**The formation energy and band gap of crystals of space group R32 that contain oxygen**

I ran PBEsol calculations in CP2K 2026.2 for 11 crystals of space group R32 that contain oxygen, and the table collects the resulting formation energy and band gap. The mean atomic mass in the table follows from the formula alone, not from any calculation.

```
crystal    formation energy (eV/atom)  band gap (eV)  mean atomic mass (u)
LaFe2BiO6                      −1.799           0.00                    56
LaV2BiO6                       −2.329           0.00                    55
BaAl2SnO6                      −2.381           0.16                    41
KLiNb2O6                       −2.534           1.87                    33
ScInO3                         −2.575           2.80                    42
LaTi2BiO6                      −2.676           0.00                    54
SrSc2NbO6                      −2.977           0.00                    37
SrSc2TiO6                      −3.188           2.29                    32
SrSc2ZrO6                      −3.338           3.17                    36
SrSc2HfO6                      −3.357           2.94                    45
LaY3O6                         −3.537           4.16                    50
```

Crystals with a larger band gap mostly turn out to have a lower formation energy. KLiNb2O6 and SrSc2NbO6 break the pattern. With 1.87 eV, KLiNb2O6 has the larger band gap (against 0.00 eV for SrSc2NbO6), while its formation energy of −2.534 eV/atom is higher than the −2.977 eV/atom of SrSc2NbO6. Averaging the band gap gives 0.00 eV for the 3 crystals that contain bismuth and 2.17 eV for all the others. The band gap goes up and down as one element moves down its group: SrSc2TiO6 2.29 eV, SrSc2ZrO6 3.17 eV, SrSc2HfO6 2.94 eV.

Keep in mind that calculations of this sort leave open whether all of these crystals can be made, and some exist only on paper.